## Computed mean nearest-neighbour distance and elastic constant C11 of crystals of space group P3m1 that contain carbon

Calculations with UPET at the PET-OMAD-S level supply the mean nearest-neighbour distance and elastic constant C11 of the 9 crystals of space group P3m1 that contain carbon assembled in the table. Only the mean atomic mass is independent of the calculations, being determined by the formula alone. It should be kept in mind that such calculations cannot establish whether every one of these crystals can actually be made, and some are known only on paper.

| crystal | mean nearest-neighbour distance (Å) | mean atomic mass (u) | C11 (GPa) |
|---|---|---|---|
| GeSn2Pb4C | 2.58 | 143.86 | 45.51 |
| Si2Ge2PbC | 2.27 | 70.11 | 114.28 |
| Ge7C | 2.27 | 65.05 | 127.92 |
| TaSi2Ge2C | 2.18 | 65.73 | 153.59 |
| WMoCO | 2.00 | 76.95 | 265.00 |
| TiSi3C4 | 1.90 | 22.52 | 391.98 |
| NbSi7C8 | 1.90 | 24.10 | 419.26 |
| NbVCN | 2.12 | 42.47 | 501.88 |
| TaNb4CN4 | 2.21 | 62.06 | 508.21 |

Of the crystals in the table, TaNb4CN4 has the highest elastic constant C11, at 508.21 GPa, while GeSn2Pb4C has the lowest, at 45.51 GPa. In most of these crystals a higher mean atomic mass is matched by a lower elastic constant C11, although this holds as a tendency rather than a rule. One departure from the trend concerns TaNb4CN4 and TiSi3C4. Although the mean atomic mass of TaNb4CN4 is higher, at 62.06 u compared with 22.52 u, its elastic constant C11 is higher, 508.21 GPa against 391.98 GPa. A mean elastic constant C11 of 110.33 GPa is found for the 4 crystals that contain germanium, whereas the others reach an average of 417.27 GPa.